Computed distance to the site's neighbours and change in volume per atom of selected point defects in crystals that contain molybdenum

For 9 point defects in crystals that contain molybdenum, the distance to the site's neighbours and change in volume per atom given here were calculated with PBE+D3(BJ), using the unnamed plane-wave code.

| crystal | crystal structure | defect | mean distance to neighbours (Å) | change in volume (%) |
|---|---|---|---|---|
| NbMo3S8 | Pmm2 | 12.5% P | 2.415 | −1.37 |
| NbMoSe4 | Pmma | S-doped, cell of 24 atoms | 2.428 | −0.58 |
| TaW2MoS8 | Pmm2 | Cl-doped, cell of 24 atoms | 2.488 | 0.21 |
| Mo2TeSe3 | P3m1 | As-doped, −1.5% biaxial strain in the (0001) plane, cell of 54 atoms | 2.550 | −0.77 |
| Mo4Se3S5 | P3m1 | 20% As | 2.602 | −0.39 |
| WMoSe2S2 | Pm | Sb-doped, cell of 24 atoms | 2.611 | 3.69 |
| MoSeS | P6_3mc | Bi-doped, cell of 24 atoms | 2.698 | 4.94 |
| ReMo3S8 | Imm2 | 6.25% Sb | 2.756 | 2.26 |
| Mo4TeSe4S3 | Cm | Sb-doped, cell of 24 atoms | 2.760 | 0.98 |

The distance to the site's neighbours ranges from 2.415 Å for NbMo3S8 with 12.5% P to 2.760 Å for Sb-doped Mo4TeSe4S3. Taken as a whole, the data suggest that a larger distance to the site's neighbours is usually accompanied by a larger change in volume per atom. An exception is Sb-doped Mo4TeSe4S3 compared with Sb-doped WMoSe2S2: its distance to the site's neighbours is larger, 2.760 Å against 2.611 Å, yet its change in volume per atom, 0.98 %, is smaller than the 3.69 % of Sb-doped WMoSe2S2. Although the distance to the site's neighbours of Mo4Se3S5 with 20% As (2.602 Å) is close to that of Sb-doped WMoSe2S2 (2.611 Å), their change in volume per atom values, −0.39 % and 3.69 %, are distinctly different.